## Calculated mean nearest-neighbour distance and surface energy for films that contain germanium

We calculated mean nearest-neighbour distance and surface energy for 15 films that contain germanium with MACE-MPA-0+D3(BJ), running MACE 0.3.16. The values follow.

```
crystal         crystal structure    film  mean nearest-neighbour distance (Å)  surface energy (J/m²)
TiGe2O6(001)                   C2   5.8 Å                               1.7385                  1.492
TiGeO4(010)                  Cmmm   9.6 Å                               1.8836                  1.322
ZnGeN2(11-20)                 R3m   4.8 Å                               1.8385                  1.572
GeO2(001)                P4_12_12   9.0 Å                               1.7350                  1.512
Al2SiGeO7(010)                 Cm  11.8 Å                               1.7225                  1.921
HfGeO4(100)                  Cmmm   9.9 Å                               1.9190                  1.108
MgGeO3(100)                  C2/m  12.4 Å                               1.8232                  0.588
GeSnO4(001)                P2_1/c   5.1 Å                               1.8802                  1.473
Cs2GeI6(111)                Fm-3m   6.5 Å                               3.0709                  0.150
Mg4SiGe(101)               P4/mmm   3.6 Å                               2.6822                  0.928
GeN2(001)                    Pa-3   7.0 Å                               1.6012                  1.257
ThGeO4(001)                I4_1/a  11.5 Å                               1.8769                  1.118
NaGeNO(100)                Pca2_1   5.6 Å                               1.8636                  1.197
Ge3N4(0001)                P6_3/m   4.7 Å                               1.7993                  2.007
SiGeN2O(010)                   Cc   8.4 Å                               1.6856                  1.923
```

- Surface energy and mean nearest-neighbour distance tend to move in opposite directions in this table.
- An exception is TiGeO4(010). Its surface energy, 1.322 J/m², is higher than that of MgGeO3(100), 0.588 J/m², but its mean nearest-neighbour distance, 1.8836 Å, is larger than the 1.8232 Å of MgGeO3(100).
- Of all entries, Ge3N4(0001) has the highest surface energy (2.007 J/m²) and Cs2GeI6(111) the lowest (0.150 J/m²).